### The effective hole mass and band gap of crystals of space group Imm2

Below are 12 crystals of space group Imm2 with their effective hole mass and band gap, each calculated with PBE using CP2K.

| crystal | hole mass (mₑ) | band gap (eV) |
|---|---|---|
| LuScTa2O8 | 2.309 | 3.145 |
| HfSi2SnO8 | 1.705 | 2.477 |
| ZrSi2GeO8 | 1.688 | 2.182 |
| CaMgTi2O6 | 1.108 | 2.335 |
| Ge3Sn3N8 | 0.791 | 0.295 |
| ScAlInAs3 | 0.638 | 0.832 |
| Zn3Cd4S7 | 0.388 | 1.212 |
| LuYGaN3 | 0.371 | 1.049 |
| AlIn2AsP2 | 0.151 | 0.816 |
| Cd3TeSeS | 0.148 | 0.424 |
| GaIn4P5 | 0.103 | 0.471 |
| Al2GaSb2As | 0.103 | 0.424 |

There is a tendency for the effective hole mass and the band gap to rise together, so a larger effective hole mass usually comes with a larger band gap. One exception is Ge3Sn3N8, with an effective hole mass of 0.791 mₑ and a band gap of 0.295 eV, compared with AlIn2AsP2, with an effective hole mass of 0.151 mₑ and a band gap of 0.816 eV. Its effective hole mass is larger, but its band gap is smaller. If we split the table, the 4 crystals that contain oxygen come to a mean effective hole mass of 1.703 mₑ, compared with 0.337 mₑ for the remaining ones.